Net spin moment per atom outside the frozen 4f shells and formation energy of crystals that contain manganese

Listed here are 8 crystals that contain manganese with their net spin moment per atom outside the frozen 4f shells and formation energy, as calculated with PBE+U in VASP 6.6.1.

```
crystal              net moment per atom, without frozen 4f (μB)  formation energy (eV/atom)
CaNd3Mn4O12 (Pm)                                            0.75                      -2.867
NdMnO3 (Pnma)                                               0.80                      -2.970
Sr3PrMn4O12 (Amm2)                                          0.65                      -2.610
Nd2Mn3Sb3O14 (C2/m)                                         0.18                      -2.448
PrMn3B4O12 (R32)                                            0.60                      -2.645
DyYMn2O6 (P3)                                               0.80                      -3.067
BaSmMn4O7 (P1)                                              0.08                      -2.487
NdV4Mn3O12 (C2/m)                                           0.20                      -2.528
```

I see a general tendency for the formation energy to be lower in crystals whose net spin moment per atom outside the frozen 4f shells is larger. Compare Sr3PrMn4O12 and PrMn3B4O12. Although the net spin moment per atom outside the frozen 4f shells of Sr3PrMn4O12 (0.65 μB) is larger than that of PrMn3B4O12 (0.60 μB), the formation energy of Sr3PrMn4O12 (-2.610 eV/atom) is higher than that of PrMn3B4O12 (-2.645 eV/atom).